## Crystals that contain bromine, with calculated minimum direct gap and effective electron mass

This table gives the minimum direct gap and effective electron mass of 10 crystals that contain bromine. The values come from LDA calculations run in FLEUR. The structures used here come from an earlier relaxation with PBE+D3(BJ).

| crystal | structure | minimum direct gap (eV) | electron mass (mₑ) |
|---|---|---|---|
| Ag4I2BrCl | I4mm | 0.795 | 0.177 |
| AgSbBr4 | P2/m | 1.277 | 0.633 |
| Bi2SBr2O | P-4m2 | 1.465 | 0.223 |
| Sb2IBrO2 | P4mm | 1.542 | 0.355 |
| Bi2IBrO2 | P4mm | 1.858 | 0.382 |
| Zr2BrN2Cl | R3m | 2.015 | 0.872 |
| BiBrO | P4/nmm | 2.215 | 0.404 |
| CdBr2 | R-3m | 2.614 | 0.245 |
| Mg2IBr3 | P3m1 | 2.725 | 0.267 |
| CaCdBr4 | C2/m | 2.769 | 0.329 |

These data show no clear dependence of the minimum direct gap on the effective electron mass. Among these crystals, the minimum direct gap is largest for CaCdBr4 (2.769 eV). It is smallest for Ag4I2BrCl (0.795 eV).